## Work function, mean nearest-neighbour distance and density of states near the Fermi level for films with (110) faces

For this exercise, 10 films with (110) faces were calculated with r2SCAN+D3(BJ) in the unnamed plane-wave code, and the table gives their work function, mean nearest-neighbour distance and density of states near the Fermi level.

| crystal | crystal structure | film | work function (eV) | mean nearest-neighbour distance (Å) | DOS within 0.2 eV of the Fermi level (states/eV per atom) |
|---|---|---|---|---|---|
| LiAg(110) | CsCl type | 6.7 Å | 3.539 | 2.632 | 0.28 |
| TaC(110) | rock salt | 11.0 Å | 4.011 | 2.171 | 0.34 |
| IrO2(110) | I4_1/amd | 6.8 Å | 5.814 | 1.915 | 0.63 |
| LaSe(110) | rock salt | 8.5 Å | 2.308 | 2.986 | 0.69 |
| HfCd(110) | P4/nmm | 8.6 Å | 3.757 | 2.982 | 0.74 |
| TiAlCu2(110) | Heusler | 6.3 Å | 4.602 | 2.554 | 0.79 |
| Zr3Si(110) | P4_2/n | 7.7 Å | 3.364 | 2.754 | 0.91 |
| Ti4Al5Ag(110) | P4/mmm | 6.0 Å | 4.180 | 2.762 | 1.00 |
| AgSe(110) | zinc blende | 6.3 Å | 5.926 | 2.523 | 1.39 |
| Zr4AgAu(110) | P4/mmm | 6.9 Å | 3.763 | 2.911 | 1.44 |

Of the crystals in the table, LaSe(110) has the largest mean nearest-neighbour distance, 2.986 Å, and IrO2(110) the smallest, 1.915 Å. Crystals with a larger work function mostly have a smaller mean nearest-neighbour distance. Check HfCd(110) and Zr3Si(110) for yourself. HfCd(110) has the larger work function (3.757 eV, against 3.364 eV for Zr3Si(110)), yet its mean nearest-neighbour distance (2.982 Å) is larger than that of Zr3Si(110) (2.754 Å). Comparing TiAlCu2(110) with TaC(110) gives a further exception. With a work function of 4.602 eV, TiAlCu2(110) lies above TaC(110) at 4.011 eV, so TiAlCu2(110) has the larger work function. Even so, its mean nearest-neighbour distance of 2.554 Å is larger than the 2.171 Å found for TaC(110).